# Calculated maximum gap near the Fermi level, change in volume per atom and distance to the site's neighbours of point defects in crystals that contain nitrogen

The table lists the maximum gap near the Fermi level, change in volume per atom and distance to the site's neighbours of 9 point defects in crystals that contain nitrogen, all calculated with r2SCAN in GPAW 26.7.0.

```
crystal	crystal structure	defect	max. gap near the Fermi level (eV)	change in volume (%)	mean distance to neighbours (Å)
Si3N4	P6_3/m	16.7% In	3.783	8.7	2.03
HfGe5N8	I-4	Al-doped, cell of 28 atoms	2.229	0.2	1.91
Ge2SiN4	P2_1/m	12.5% O	1.813	3.1	1.91
NaSnN	P6_3mc	12.5% Sb	1.262	0.5	2.14
Al2InN3	P3m1	Hg-doped, cell of 48 atoms	1.144	0.1	2.21
Sc3In2N5	C2/m	20% C	1.103	2.4	2.32
Sn3N4	Fd-3m	Ce-doped, cell of 28 atoms	0.737	2.7	2.32
LuYN2	P-3m1	16.7% S	0.573	6.7	2.75
Hf3N4	I-43d	Ge-doped, cell of 28 atoms	0.560	5.1	2.56
```

The maximum gap near the Fermi level ranges from 0.560 eV for Ge-doped Hf3N4 to 3.783 eV for Si3N4 with 16.7% In. Crystals with a larger maximum gap near the Fermi level mostly have a smaller distance to the site's neighbours. Si3N4 with 16.7% In and Ge2SiN4 with 12.5% O go against the tendency. With 3.783 eV against 1.813 eV, the maximum gap near the Fermi level of Si3N4 with 16.7% In is larger, while its distance to the site's neighbours, 2.03 Å, is larger than that of Ge2SiN4 with 12.5% O, 1.91 Å.